Computed values of distance to the site's neighbours, change in volume per atom and density of states near the Fermi level across point defects in crystals that contain copper

The table below lists the distance to the site's neighbours, change in volume per atom and density of states near the Fermi level of 13 point defects in crystals that contain copper, calculated with PBEsol in the unnamed code.

| crystal | crystal structure | defect | mean distance to neighbours (Å) | change in volume (%) | DOS within 0.4 eV of the Fermi level (states/eV per atom) |
|---|---|---|---|---|---|
| ErYCu2 | Heusler | Au-doped, cell of 32 atoms | 3.00 | 1.08 | 1.572 |
| ScCuSi | P-62m | Ta-doped, cell of 27 atoms | 2.94 | -1.38 | 0.304 |
| LuCu2O4 | I4_1/a | Cd-doped, cell of 28 atoms | 2.18 | 2.79 | 0.344 |
| CoCuPt2 | Pmmm | 25% Pd | 2.65 | -0.49 | 0.961 |
| CuAu5Sn6 | C2/m | Cd-doped, cell of 36 atoms | 2.88 | 0.86 | 0.394 |
| Co2CuS4 | spinel | Bi-doped, cell of 28 atoms | 2.55 | 6.30 | 0.395 |
| Cu3SbSe4 | I-42m | Si-doped, cell of 32 atoms | 2.34 | -2.56 | 0.376 |
| NiCu2Ag | P2_1/m | 12.5% Li | 2.56 | 0.40 | 0.581 |
| Al4CuAu | Cmme | 12.5% Cd | 3.00 | 2.77 | 0.385 |
| CoNiCu4 | R-3m | Pt-doped, cell of 24 atoms | 2.46 | 2.41 | 1.050 |
| MgCu2O3 | Pmmn | Ag-doped, cell of 48 atoms | 2.16 | 1.23 | 0.345 |
| Co2Cu | P2/m | 25% Pd | 2.52 | 3.27 | 1.136 |
| Cu | fcc | V-doped, cell of 27 atoms | 2.54 | 1.20 | 0.424 |

No clear relation between the change in volume per atom and the distance to the site's neighbours can be seen in this table. Although the change in volume per atom is almost identical for Cd-doped LuCu2O4 (2.79 %) and Al4CuAu with 12.5% Cd (2.77 %), the distance to the site's neighbours is 2.18 Å for the former and 3.00 Å for the latter.